## Crystals of four elements: mean nearest-neighbour distance and formation energy

Below are mean nearest-neighbour distance and formation energy for 15 crystals of four elements, as obtained from calculations with PET-OMat-S+D3(BJ) in UPET 0.3.1. The mean atomic mass follows directly from the composition and is not a calculation result. These calculations do not show whether all of these crystals can be made. Some of them exist only on paper.

```
crystal              mean nearest-neighbour distance (Å)  formation energy (eV/atom)  mean atomic mass (u)
Y2Sc2InN5 (R3m)                                    2.320                     -1.5641                    45
Rb2SnPbBr6 (P4/mmm)                                3.151                     -1.4468                    98
Y2Sc3In2N7 (R3m)                                   2.300                     -1.3948                    46
ZrHfSi2S2 (Imma)                                   2.577                     -1.3604                    65
Sc2AlInN4 (R-3m)                                   2.191                     -1.2994                    36
ScAlInN3 (P2_1)                                    1.973                     -1.1110                    38
MgZn2Se2S (Imm2)                                   2.420                     -0.9150                    58
YAl2InN4 (P4/mmm)                                  2.172                     -0.7898                    39
AlGaCu2S4 (I-4)                                    2.269                     -0.7611                    44
Cs5Sr2BiSb2 (I4mm)                                 3.722                     -0.5597                   129
ZnInCuSe3 (Cm)                                     2.438                     -0.4586                    80
Zn3Cd3Te4S2 (Pm)                                   2.546                     -0.4481                    92
NaLaMg4Bi4 (P2/m)                                  2.988                     -0.4196                   110
MgCdSi2P4 (I-4)                                    2.316                     -0.3093                    40
GaInBiAs (R3m)                                     2.581                     -0.0425                   117
```

A higher mean atomic mass mostly goes with a larger mean nearest-neighbour distance in this table. GaInBiAs and Rb2SnPbBr6 do not follow this tendency. GaInBiAs has the higher mean atomic mass (117 u against 98 u), but its mean nearest-neighbour distance is smaller (2.581 Å against 3.151 Å). The largest mean nearest-neighbour distance in the table belongs to Cs5Sr2BiSb2 (3.722 Å), the smallest to ScAlInN3 (1.973 Å).